# Calculated refractive index, transverse speed of sound and Young's modulus for crystals of space group R3 that contain oxygen

This brief covers 9 crystals of space group R3 that contain oxygen. The refractive index, transverse speed of sound and Young's modulus in the table come from my PBEsol calculations in VASP.

| crystal | long-wavelength refractive index | transverse speed of sound (km/s) | Young's modulus (GPa) |
|---|---|---|---|
| Lu2AlGaO6 | 2.018 | 3.23 | 217 |
| LuAl2InO6 | 2.029 | 3.72 | 251 |
| ScAlGa2O6 | 2.067 | 4.30 | 248 |
| MgHfZnSnO6 | 2.082 | 3.45 | 218 |
| Y3GaO6 | 2.088 | 3.32 | 162 |
| HfZn2GeO6 | 2.164 | 3.54 | 248 |
| ScIn3O6 | 2.198 | 3.21 | 176 |
| ZrTiCd2O6 | 2.385 | 2.58 | 112 |
| Ti2ZnCdO6 | 2.413 | 3.10 | 146 |

On the whole, a higher Young's modulus mostly comes with a lower refractive index here. HfZn2GeO6 and Lu2AlGaO6 do not fit the tendency. With 248 GPa against 217 GPa, HfZn2GeO6 has the higher Young's modulus, while its refractive index of 2.164 is higher than the 2.018 of Lu2AlGaO6.